This table contains mean nearest-neighbour distance, work function and density of states near the Fermi level of 11 films with (100) faces, computed at the RPBE level with SIESTA.

```
crystal          crystal structure                    film  mean nearest-neighbour distance (Å)  work function (eV)  DOS within 0.2 eV of the Fermi level (states/eV per atom)
MnAl2FeGe2(100)                  –  8 Å, Fe at the surface                               2.4893               4.278                                                       0.55
CuAg2Sn(100)                  Pmmn                   9.4 Å                               2.8847               4.168                                                       0.30
NiSi(100)                     Pnma                   5.1 Å                               2.3117               4.675                                                       0.76
AlCoNi3Si3(100)                  –  8 Å, Al at the surface                               2.3148               4.237                                                       0.68
MnAlGe(100)                      –  8 Å, Mn at the surface                               2.5000               4.319                                                       0.52
HfMnAl2Ge2(100)                  –  8 Å, Hf at the surface                               2.4937               3.005                                                       0.38
CoNi3Si4(100)                    –  8 Å, Si at the surface                               2.3111               4.805                                                       0.49
CoNi3Si3Sn(100)                  –  8 Å, Sn at the surface                               2.3198               4.265                                                       0.40
CoNi3Si3Ge(100)                  –  8 Å, Ge at the surface                               2.3103               4.637                                                       0.44
MnCrAl2Ge2(100)                  –  8 Å, Cr at the surface                               2.5001               4.135                                                       0.49
VMnO4(100)                    Cmmm                  12.6 Å                               1.8512               6.260                                                       0.30
```

In general, the work function is smaller where the mean nearest-neighbour distance is larger. Not all crystals follow this pattern. For MnAlGe(100), the mean nearest-neighbour distance is 2.5000 Å and thus larger than the 2.3148 Å of AlCoNi3Si3(100), while the work function of MnAlGe(100) (4.319 eV) is larger than that of AlCoNi3Si3(100) (4.237 eV). At the top of the range in work function stands VMnO4(100) with 6.260 eV. At the bottom stands HfMnAl2Ge2(100) with 3.005 eV. The mean work function is 3.995 eV for the 5 crystals that contain aluminium and 4.802 eV for all others. Although the mean nearest-neighbour distance is almost equal for MnAlGe(100) (2.5000 Å) and HfMnAl2Ge2(100) (2.4937 Å), the work function differs clearly, at 4.319 eV against 3.005 eV.